### Worked example: effective electron mass, effective hole mass and formation energy of crystals that contain selenium

Using VASP at the r2SCAN+rVV10 level, we computed the effective electron mass, effective hole mass and formation energy of 9 crystals that contain selenium. The table collects these results. No calculation is behind the mean atomic mass. The formula of each crystal determines it.

```
crystal    structure  electron mass (mₑ)  hole mass (mₑ)  mean atomic mass (u)  formation energy (eV/atom)
Ge4TeSe2S         Cm               0.251           0.913                    76                     −0.1701
Ge4Se3S          P-1               0.255           1.077                    70                     −0.2398
GeSnSeS           Pc               0.332           0.833                    76                     −0.3852
Ge2SeS            P1               0.271           0.981                    64                     −0.2633
Sn2SeS          Amm2               0.192           0.106                    87                     −0.4871
Ge4Se3S           Cm               0.252           1.181                    70                     −0.2397
Sc2Ge2Se5      P-3m1               0.281           0.487                    70                     −1.1182
SnPbSeS         Amm2               0.211           0.169                   109                     −0.5578
SnSe            Pnma               0.220           0.316                    99                     −0.4803
```

Crystals with a higher formation energy mostly have a larger effective hole mass as well, although this is a tendency rather than a strict rule. The tendency does not hold for Ge4TeSe2S and Ge4Se3S (P-1). The formation energy of Ge4TeSe2S is higher, −0.1701 eV/atom against −0.2398 eV/atom, but its effective hole mass, 0.913 mₑ, is smaller than that of Ge4Se3S (P-1), 1.077 mₑ.

Compare also Sn2SeS with Sc2Ge2Se5. With −0.4871 eV/atom against −1.1182 eV/atom, Sn2SeS has the higher formation energy, while its effective hole mass is smaller: 0.106 mₑ for Sn2SeS and 0.487 mₑ for Sc2Ge2Se5. Of the crystals in the table, Ge4TeSe2S has the highest formation energy, −0.1701 eV/atom, and Sc2Ge2Se5 has the lowest, −1.1182 eV/atom. Whether all of these crystals can be made is not something these calculations can show, and some of them exist only on paper.